Each of the 6 point defects in crystals that contain oxygen below appears with its change in volume per atom and maximum gap near the Fermi level. The values come from calculations with PBE in Quantum ESPRESSO 7.5.

```
crystal     crystal structure    defect  change in volume (%)  max. gap near the Fermi level (eV)
SiGe3O8                  P2/m   3.12% N                   0.5                                1.00
GaInO3               P6_3/mmc    25% Ge                   1.7                                0.34
Hf3GeO8                 P-43m  16.7% Zr                   0.2                                4.03
KIO3                       P1    25% Si                   1.4                                3.17
LaCuSO                 P4/nmm  12.5% As                   1.3                                1.50
Ba2SrTi3O9                 Pm   5.56% N                   1.8                                0.35
```

Hf3GeO8 with 16.7% Zr has the smallest change in volume per atom of the set and Ba2SrTi3O9 with 5.56% N the largest, with 0.2 % and 1.8 %. The table shows a tendency for the change in volume per atom to decrease as the maximum gap near the Fermi level increases. KIO3 with 25% Si and SiGe3O8 with 3.12% N run against this trend: KIO3 with 25% Si has the larger maximum gap near the Fermi level (3.17 eV against 1.00 eV), yet its change in volume per atom is larger, 1.4 % against 0.5 %.